Below are 6 crystals that contain indium. We calculated their effective hole mass, band gap and effective electron mass with LDA, using CP2K 2026.2. Structure relaxation was a separate step. It used another method, PBE. No calculation is needed for the mean atomic mass. The formula gives it.

| crystal | structure | mean atomic mass (u) | hole mass (mₑ) | band gap (eV) | electron mass (mₑ) |
|---|---|---|---|---|---|
| AlGa2InO6 | Cm | 38 | 3.0 | 1.8 | 0.24 |
| Sc2GaInO6 | R3 | 37 | 2.1 | 2.9 | 0.42 |
| Sc4InN5 | C2/m | 36 | 0.5 | 0.7 | 0.41 |
| Sc5In2N7 | R-3m | 39 | 0.4 | 0.7 | 0.48 |
| Ga3InP4 | R3m | 56 | 0.2 | 0.6 | 0.06 |
| Al2Ga3InAs6 | C2 | 69 | 0.1 | 0.3 | 0.02 |

Crystals with a larger effective hole mass tend to have a larger band gap as well. Compare AlGa2InO6 (effective hole mass 3.0 mₑ, band gap 1.8 eV) with Sc2GaInO6 (effective hole mass 2.1 mₑ, band gap 2.9 eV). AlGa2InO6 has the larger effective hole mass, yet the smaller band gap. Of all crystals in the table, AlGa2InO6 has the largest effective hole mass (3.0 mₑ). Al2Ga3InAs6 has the smallest effective hole mass (0.1 mₑ). Band gaps from LDA are usually smaller than measured ones.